# Mean nearest-neighbour distance and density in a set of crystals of space group P3m1

For 10 crystals of space group P3m1, the mean nearest-neighbour distance and density were calculated with SevenNet-l3i5 using SevenNet. The results are collected in the following table. Mean atomic masses are also listed. They follow from the formula of each crystal rather than from the calculations.

| crystal | mean atomic mass (u) | mean nearest-neighbour distance (Å) | density (g/cm³) |
|---|---|---|---|
| Au3PtSn2Bi2 | 180 | 2.860 | 12.22 |
| Zr3Hf2TaN6 | 75 | 2.255 | 10.55 |
| ScZr2Hf2AlN2 | 80 | 2.452 | 7.88 |
| VMoC | 53 | 2.061 | 7.39 |
| Hg2SeS | 128 | 2.643 | 7.34 |
| La5AlO9 | 58 | 2.315 | 6.19 |
| Al6CoRu3 | 52 | 2.495 | 5.74 |
| Ga2SbP | 73 | 2.453 | 4.88 |
| MgCd2Se3 | 81 | 2.649 | 4.64 |
| NbSi3C4 | 28 | 1.927 | 4.11 |

As a rule, though not without exceptions, a higher mean atomic mass is accompanied by a larger mean nearest-neighbour distance. A counterexample is provided by Zr3Hf2TaN6 and Al6CoRu3. The former has the higher mean atomic mass, 75 u as opposed to 52 u, but the smaller mean nearest-neighbour distance, 2.255 Å as opposed to 2.495 Å. A similar mean atomic mass does not imply a similar mean nearest-neighbour distance. For VMoC and Al6CoRu3, the mean atomic mass is 53 u and 52 u, respectively, while the mean nearest-neighbour distance is 2.061 Å and 2.495 Å. Among the entries, Au3PtSn2Bi2 has the largest mean nearest-neighbour distance, at 2.860 Å, and NbSi3C4 has the smallest mean nearest-neighbour distance, at 1.927 Å.